Crystals of space group P31m that contain sulfur and their calculated band gap and lattice parameter a

The following values are calculated, not measured: band gap and lattice parameter a for 12 crystals of space group P31m that contain sulfur, obtained with r2SCAN in VASP. The mean atomic mass follows from the formula alone and was not calculated.

| crystal | band gap (eV) | mean atomic mass (u) | a (Å) |
|---|---|---|---|
| Al2GaAg3S6 | 1.9 | 53.3 | 6.12 |
| MgZn3Cd2S6 | 2.3 | 53.1 | 6.83 |
| Hg6TeS5 | 0.0 | 124.3 | 7.40 |
| Mg5Cd6HgTe6S6 | 0.9 | 81.4 | 7.55 |
| MgCd5S6 | 2.0 | 64.9 | 7.17 |
| MgCd6Hg5Te6S6 | 0.0 | 110.8 | 7.62 |
| ZnHg8Te6S3 | 0.0 | 140.7 | 7.74 |
| Cd6TeS5 | 1.4 | 80.2 | 7.35 |
| Zn3SiGe2C3S3 | 1.8 | 41.8 | 5.85 |
| ZnBe5Cd3Hg3S12 | 1.2 | 59.8 | 6.56 |
| Zn6TeS5 | 2.3 | 56.7 | 6.74 |
| Zn6Te5S | 1.6 | 88.5 | 7.32 |

As a rule, though not without exceptions, a higher mean atomic mass goes together with a smaller band gap in this table. An exception is Zn6TeS5: its mean atomic mass (56.7 u) is higher than that of Zn3SiGe2C3S3 (41.8 u), yet its band gap (2.3 eV) is larger than that of Zn3SiGe2C3S3 (1.8 eV). Of the crystals listed, 5 contain mercury. Their mean band gap is 0.4 eV, while the others have a mean of 1.9 eV.